# Comparing crystals that contain tungsten by formation energy and density

In this example, the unnamed code and PBE were used to calculate the formation energy and density for 9 crystals that contain tungsten, and the results are collected in the table below. Strictly speaking, the mean atomic mass is not a result of these calculations but a value that follows from the formula.

| crystal | structure | mean atomic mass (u) | formation energy (eV/atom) | density (g/cm³) |
|---|---|---|---|---|
| Zr3Ru2WSi3 | Amm2 | 82.7 | -0.8388 | 8.442 |
| Ti3WCN | Imm2 | 58.9 | -0.8245 | 7.593 |
| ZrWSi | P-62m | 101.0 | -0.5356 | 9.930 |
| Nb4WCN4 | R3m | 62.4 | -0.6649 | 9.556 |
| Nb4W2C3 | C2/m | 86.1 | -0.4078 | 10.519 |
| V3WSi8 | Immm | 46.8 | -0.4059 | 5.945 |
| Li6WSiO8 | P-42m | 23.8 | -2.0100 | 2.072 |
| TiWO5 | Pmma | 44.5 | -2.3745 | 6.094 |
| Ga3W2 | P4/m | 115.4 | 0.2655 | 12.289 |

Among these crystals, Ga3W2 has the highest formation energy (0.2655 eV/atom). The lowest value, -2.3745 eV/atom, is found for TiWO5. Next, compare formation energy and mean atomic mass. In this table, a higher formation energy usually goes along with a higher mean atomic mass.

Exceptions do occur, such as V3WSi8 compared with Zr3Ru2WSi3. With -0.4059 eV/atom against -0.8388 eV/atom, V3WSi8 has the higher formation energy, but its mean atomic mass (46.8 u) is lower than that of Zr3Ru2WSi3 (82.7 u). Look at Nb4W2C3 next to V3WSi8. Both have about the same formation energy (-0.4078 eV/atom against -0.4059 eV/atom), but the mean atomic mass is 86.1 u for Nb4W2C3 and 46.8 u for V3WSi8.